The table summarizes SevenNet-0 results from SevenNet for the formation energy, density and mean nearest-neighbour distance of 12 crystals of space group Cmmm.

<table>
<tr><th>crystal</th><th>formation energy (eV/atom)</th><th>density (g/cm³)</th><th>mean nearest-neighbour distance (Å)</th></tr>
<tr><td>SiSn2CO8</td><td>−1.32</td><td>4.8</td><td>1.68</td></tr>
<tr><td>Sb3O7F</td><td>−1.37</td><td>6.0</td><td>1.98</td></tr>
<tr><td>NbRuO4</td><td>−1.81</td><td>6.2</td><td>2.02</td></tr>
<tr><td>MgZnF4</td><td>−2.89</td><td>3.9</td><td>2.03</td></tr>
<tr><td>Na3TaNb2O9</td><td>−2.51</td><td>5.0</td><td>2.16</td></tr>
<tr><td>Sc4GaInBi2N8</td><td>−0.65</td><td>7.2</td><td>2.25</td></tr>
<tr><td>Fe5Ni</td><td>0.01</td><td>8.2</td><td>2.45</td></tr>
<tr><td>RbKAl2Cl8</td><td>−1.69</td><td>2.3</td><td>2.54</td></tr>
<tr><td>MgZnBr4</td><td>−1.21</td><td>3.9</td><td>2.59</td></tr>
<tr><td>Al4NiAgIr2</td><td>−0.68</td><td>9.7</td><td>2.61</td></tr>
<tr><td>Fe7CoPt8</td><td>−0.18</td><td>15.1</td><td>2.65</td></tr>
<tr><td>Nb2CuRu</td><td>0.04</td><td>9.2</td><td>2.78</td></tr>
</table>

The formation energy spans from −2.89 eV/atom for MgZnF4 up to 0.04 eV/atom for Nb2CuRu. The density and the formation energy tend to rise together, with a higher density generally accompanied by a higher formation energy. Not every crystal follows this pattern. Compare NbRuO4 and MgZnBr4, whose density values are 6.2 g/cm³ and 3.9 g/cm³, respectively. Although the density of NbRuO4 is higher, its formation energy (−1.81 eV/atom) is lower than that of MgZnBr4 (−1.21 eV/atom). Splitting the table helps here: the 4 crystals that contain oxygen average −1.75 eV/atom in formation energy, the remaining ones −0.91 eV/atom.